## The minimum optical phonon frequency and effective electron mass of crystals of space group P2_1/c that contain oxygen

Here are 12 crystals of space group P2_1/c that contain oxygen with their minimum optical phonon frequency and effective electron mass. None of these numbers were measured. They come from PBEsol calculations run in the unnamed code.

| crystal | min. optical phonon at Γ (cm⁻¹) | electron mass (mₑ) |
|---|---|---|
| SnO2 | -144.10 | 0.21 |
| LuScAl2O6 | -113.55 | 0.41 |
| YScAl2O6 | -106.50 | 0.47 |
| ZrSiO4 | -101.94 | 0.98 |
| ScAl2BiO6 | -97.66 | 0.65 |
| ScAl2InO6 | -92.09 | 0.37 |
| GeO2 | -70.14 | 0.41 |
| SiO2 | 20.84 | 0.51 |
| Ca2GeO4 | 59.08 | 0.44 |
| La2YScO6 | 84.63 | 1.52 |
| SnSiO4 | 137.13 | 0.24 |
| SiGeO4 | 166.91 | 0.28 |

At the top for effective electron mass stands La2YScO6, with 1.52 mₑ. At the bottom stands SnO2, with 0.21 mₑ. Does the minimum optical phonon frequency follow the effective electron mass here? Not in any clear way. Look at SiO2 0.51 mₑ, GeO2 0.41 mₑ, SnO2 0.21 mₑ. Only one element changes, down a single group, and the effective electron mass goes down every time.

Look for negative numbers among the phonon frequencies. Each one stands for an imaginary frequency. Its presence means this form of the crystal is not stable.